The table below lists the band gap and volume per atom of 7 crystals that contain fluorine, calculated with SCAN in GPAW. The mean atomic mass listed in the table is not a calculated result. It follows directly from the chemical formula.

| crystal | band gap (eV) | mean atomic mass (u) | volume per atom (Å³) |
|---|---|---|---|
| RbF (P6_3/mmc) | 5.45 | 52 | 27.27 |
| In2SiF6 (Fm-3m) | 4.19 | 41 | 16.85 |
| BaLiF3 (cubic perovskite) | 7.35 | 40 | 12.59 |
| K3SF (Pm-3m) | 3.14 | 34 | 24.84 |
| Na3YF6 (Fm-3m) | 6.05 | 27 | 15.81 |
| Li2ZrF6 (P-31m) | 7.63 | 24 | 10.88 |
| AlF3 (ReO3 type) | 8.61 | 21 | 11.57 |

Of the crystals in the table, AlF3 has the largest band gap (8.61 eV) and K3SF the smallest (3.14 eV). In most cases, a crystal with a larger volume per atom has a smaller band gap. The tendency does not hold for RbF and In2SiF6. Although the volume per atom of RbF is larger (27.27 Å³, compared with 16.85 Å³), its band gap of 5.45 eV is larger than the 4.19 eV of In2SiF6.